### Lattice parameter a and density of crystals with the diamond structure

Using VASP with revPBE, the lattice parameter a and density were calculated for 12 crystals with the diamond structure, and the results are collected in the table below.

```
crystal  a (Å)  density (g/cm³)
Al        6.08              1.6
V         5.37              4.4
Cd        6.88              4.6
In        6.82              4.8
Ge        5.80              4.9
Ag        6.33              5.6
Ni        5.14              5.7
Pd        5.86              7.0
Tl        7.28              7.1
Ru        5.48              8.2
Pt        5.81             13.2
Ir        5.59             14.6
```

- The highest density is found for Ir and the lowest for Al, with values of 14.6 g/cm³ and 1.6 g/cm³.
- The lattice parameter a and the density do not seem to be related in any clear way for these crystals.
- Pd and Pt have nearly the same lattice parameter a (5.86 Å and 5.81 Å), but their density is clearly different, 7.0 g/cm³ for Pd and 13.2 g/cm³ for Pt.

Volumes calculated with revPBE tend to be slightly larger than measured, which makes the densities slightly too low.